I ran rSCAN calculations in Quantum ESPRESSO for 9 crystals of two elements, and the table below gives the Fermi velocity and density of states near the Fermi level that came out of them. The geometries come from an earlier relaxation with r2SCAN, not from these calculations. The mean atomic mass in the table is not a result of the calculations but follows directly from the formula.

\begin{tabular}{lrrr}
\hline
crystal & mean atomic mass (u) & mean Fermi velocity (×10⁵ m/s) & DOS within 0.2 eV of the Fermi level (states/eV per atom) \\
\hline
BP (rock salt) & 20.89 & 11.960 & 0.348 \\
KS (rock salt) & 35.58 & 1.106 & 3.622 \\
NbS (rock salt) & 62.48 & 7.185 & 0.908 \\
WSi2 (P6/mmm) & 80.00 & 8.440 & 0.399 \\
IrSi2 (fluorite) & 82.80 & 8.577 & 0.327 \\
Al2Pt (I4/mmm) & 83.01 & 10.038 & 0.225 \\
TiW (R-3m) & 115.85 & 3.941 & 1.396 \\
WMo (Cmmm) & 139.90 & 8.145 & 0.501 \\
Au3Pt (P-6m2) & 196.50 & 9.507 & 0.365 \\
\hline
\end{tabular}

The density of states near the Fermi level tends to move opposite to the Fermi velocity, in the sense that crystals whose Fermi velocity is higher mostly have a lower density of states near the Fermi level. BP and IrSi2 go against the trend. With a Fermi velocity of 11.960 ×10⁵ m/s, BP lies above IrSi2 at 8.577 ×10⁵ m/s, while its density of states near the Fermi level is higher, at 0.348 states/eV per atom against 0.327 states/eV per atom. BP comes out with the highest Fermi velocity in the table (11.960 ×10⁵ m/s), and KS with the lowest Fermi velocity (1.106 ×10⁵ m/s).